Calculation results for point defects in crystals that contain oxygen, maximum atomic spin moment and maximum gap near the Fermi level

The table covers 16 point defects in crystals that contain oxygen. Its columns give the maximum atomic spin moment and maximum gap near the Fermi level. Every value comes from a calculation with PBE in Quantum ESPRESSO 7.5.

```json
[
  {"crystal": "Hf2TiVO8", "crystal structure": "P2/m", "defect": "V-on-Hf antisite, cell of 24 atoms", "max. spin moment of an atom (μB)": 0.769, "max. gap near the Fermi level (eV)": 1.0},
  {"crystal": "SiO2", "crystal structure": "C222_1", "defect": "25% Ga", "max. spin moment of an atom (μB)": 0.256, "max. gap near the Fermi level (eV)": 4.7},
  {"crystal": "VCrO4", "crystal structure": "Cmcm", "defect": "25% Mo", "max. spin moment of an atom (μB)": 2.401, "max. gap near the Fermi level (eV)": 0.5},
  {"crystal": "HfTi3O8", "crystal structure": "P2/m", "defect": "12.5% F", "max. spin moment of an atom (μB)": 0.322, "max. gap near the Fermi level (eV)": 2.3},
  {"crystal": "GaPO4", "crystal structure": "I-4", "defect": "Ge-doped, cell of 30 atoms", "max. spin moment of an atom (μB)": 0.171, "max. gap near the Fermi level (eV)": 4.3},
  {"crystal": "CsHSO4", "crystal structure": "P2_1/c", "defect": "P-doped, cell of 28 atoms", "max. spin moment of an atom (μB)": 0.294, "max. gap near the Fermi level (eV)": 2.8},
  {"crystal": "HfTiO4", "crystal structure": "I-4m2", "defect": "V-doped, cell of 30 atoms", "max. spin moment of an atom (μB)": 0.709, "max. gap near the Fermi level (eV)": 1.4},
  {"crystal": "Li4TiO4", "crystal structure": "Cmcm", "defect": "Sc-doped, cell of 36 atoms", "max. spin moment of an atom (μB)": 0.173, "max. gap near the Fermi level (eV)": 4.4},
  {"crystal": "HfTiSi2O8", "crystal structure": "I-4m2", "defect": "N-doped, cell of 36 atoms", "max. spin moment of an atom (μB)": 0.508, "max. gap near the Fermi level (eV)": 1.2},
  {"crystal": "HfO2", "crystal structure": "P2_1/c", "defect": "N-doped, cell of 24 atoms", "max. spin moment of an atom (μB)": 0.586, "max. gap near the Fermi level (eV)": 2.7},
  {"crystal": "Cd2SeSO8", "crystal structure": "Pm", "defect": "Cd vacancy (site 2 of 2), cell of 23 atoms", "max. spin moment of an atom (μB)": 0.321, "max. gap near the Fermi level (eV)": 2.5},
  {"crystal": "Ga2O3", "crystal structure": "R-3c", "defect": "Ga vacancy, cell of 39 atoms", "max. spin moment of an atom (μB)": 0.425, "max. gap near the Fermi level (eV)": 2.2},
  {"crystal": "ZrO2", "crystal structure": "P4_2/nmc", "defect": "Y-doped, cell of 24 atoms", "max. spin moment of an atom (μB)": 0.071, "max. gap near the Fermi level (eV)": 4.1},
  {"crystal": "ScInCdO4", "crystal structure": "R3m", "defect": "In vacancy, cell of 27 atoms", "max. spin moment of an atom (μB)": 0.470, "max. gap near the Fermi level (eV)": 1.4},
  {"crystal": "ZrHfSi2O8", "crystal structure": "I-4", "defect": "B-doped, cell of 24 atoms", "max. spin moment of an atom (μB)": 0.138, "max. gap near the Fermi level (eV)": 3.9},
  {"crystal": "AlGa3O6", "crystal structure": "R3", "defect": "8.33% N", "max. spin moment of an atom (μB)": 0.574, "max. gap near the Fermi level (eV)": 1.6}
]
```

The maximum gap near the Fermi level ranges from 0.5 eV for VCrO4 with 25% Mo to 4.7 eV for SiO2 with 25% Ga. Crystals with a larger maximum atomic spin moment mostly have a smaller maximum gap near the Fermi level. SiO2 with 25% Ga and Y-doped ZrO2 break the tendency. With 0.256 μB, the maximum atomic spin moment of SiO2 with 25% Ga is larger than the 0.071 μB of Y-doped ZrO2. Its maximum gap near the Fermi level, 4.7 eV, is larger than the 4.1 eV of Y-doped ZrO2. The tendency fails for N-doped HfO2 and the Ga vacancy in Ga2O3 too. With 0.586 μB against 0.425 μB, N-doped HfO2 has the larger maximum atomic spin moment. Its maximum gap near the Fermi level, 2.7 eV, is larger than the 2.2 eV found for the Ga vacancy in Ga2O3.